### Crystals of space group P4/mmm: density, longitudinal speed of sound and elastic constant C13

This table holds density, longitudinal speed of sound and elastic constant C13 of 9 crystals of space group P4/mmm. Each value is a PET-OMat-S result from UPET.

| crystal | density (g/cm³) | longitudinal speed of sound (km/s) | C13 (GPa) |
|---|---|---|---|
| NaVSO2 | 3.34 | 8.047 | 32.6 |
| MnSi2 | 4.62 | 7.732 | 110.9 |
| Sr2MnCrO6 | 5.42 | 6.822 | 104.1 |
| BaHfAl2O6 | 7.22 | 6.862 | 108.5 |
| ZnFeCo2 | 8.52 | 5.593 | 137.7 |
| NbRu | 10.00 | 5.386 | 192.6 |
| HfFePd6 | 11.75 | 4.760 | 133.5 |
| TaCo6W | 12.63 | 5.665 | 176.3 |
| InAu2Pd | 14.20 | 3.329 | 109.7 |

Mostly, the density is lower in crystals whose longitudinal speed of sound is higher. Against the trend, TaCo6W has a higher longitudinal speed of sound than NbRu, 5.665 km/s against 5.386 km/s, and a density that is higher, 12.63 g/cm³ against 10.00 g/cm³. InAu2Pd has the highest density in the table, 14.20 g/cm³. NaVSO2 has the lowest, 3.34 g/cm³. Of the crystals listed, 3 contain oxygen. For them the density averages 5.33 g/cm³. The remaining crystals average 10.29 g/cm³.